Minimum direct gaps for a set of crystals that contain strontium

vdW-DF-cx calculations in VASP 6.6.1 gave the minimum direct gaps listed here for 6 crystals that contain strontium. The geometries come from an earlier relaxation with PBEsol. The mean atomic mass follows directly from the formula.

| crystal | minimum direct gap (eV) | mean atomic mass (u) |
|---|---|---|
| SrHfO3 (cubic perovskite) | 4.1 | 63 |
| Sr2SnO4 (I4/mmm) | 3.3 | 51 |
| Sr2HfTiO6 (P4/mmm) | 2.5 | 50 |
| Sr2TaAlO6 (P4/mmm) | 1.7 | 48 |
| BaSrZrTiO6 (Pmm2) | 2.4 | 46 |
| SrLi4N2 (I4_1/amd) | 1.2 | 20 |

The minimum direct gap is largest for SrHfO3, at 4.1 eV, and smallest for SrLi4N2, at 1.2 eV. Where the mean atomic mass is higher, the minimum direct gap tends to be larger too. Compare Sr2TaAlO6 and BaSrZrTiO6: the mean atomic mass is 48 u against 46 u, so higher for Sr2TaAlO6, but the minimum direct gap of Sr2TaAlO6, 1.7 eV, is smaller than the 2.4 eV of BaSrZrTiO6.

Some of these crystals exist only on paper, and calculations like these do not show which of them can be made.